We calculate the phonon-limited resistivity at 300 K, Drude plasma energy and electron mean free path at 300 K of 15 crystals of two elements with r2SCAN, using the unnamed plane-wave code, and collect the results in the table below. You do not need a calculation for the mean atomic mass, since the formula already gives it.

| crystal | structure | resistivity from phonons at 300 K (μΩ cm) | Drude plasma energy (eV) | mean atomic mass (u) | electron mean free path at 300 K (nm) |
|---|---|---|---|---|---|
| TiIr3 | Cu3Au type | 13 | 6.015 | 156.1 | 7.53 |
| Nb3Ru | Fm-3m | 10 | 5.894 | 94.9 | 11.43 |
| LaGa2 | I4_1/amd | 66 | 3.864 | 92.8 | 2.76 |
| Li3Ga2 | R-3m | 12 | 5.705 | 32.1 | 12.93 |
| GaAg | WC type | 12 | 7.817 | 88.8 | 9.23 |
| Zr4O | Pm-3m | 20 | 4.742 | 76.2 | 5.83 |
| BeNi | CsCl type | 7 | 6.533 | 33.9 | 16.85 |
| Pt3Rh | P4/mmm | 12 | 7.534 | 172.0 | 3.93 |
| ZnIn2 | fluorite | 8 | 8.604 | 98.3 | 11.27 |
| Lu4O | Pm-3m | 72 | 3.889 | 143.2 | 1.58 |
| Zr2Ni | I4/mcm | 84 | 3.073 | 80.4 | 2.22 |
| HfGe | Cmcm | 27 | 3.785 | 125.6 | 8.39 |
| TiIn | Pmma | 37 | 3.538 | 81.3 | 3.78 |
| Nb2C | Pnnm | 21 | 3.809 | 65.9 | 8.06 |
| Pt2W | Cmcm | 23 | 3.992 | 191.3 | 9.21 |

You can see a tendency for the Drude plasma energy to be lower where the phonon-limited resistivity at 300 K is higher. Lu4O and HfGe go against the tendency. The phonon-limited resistivity at 300 K of Lu4O is higher (72 μΩ cm, compared with 27 μΩ cm), and still its Drude plasma energy is higher: 3.889 eV compared with 3.785 eV. The Drude plasma energy is highest for ZnIn2, at 8.604 eV, and lowest for Zr2Ni, at 3.073 eV.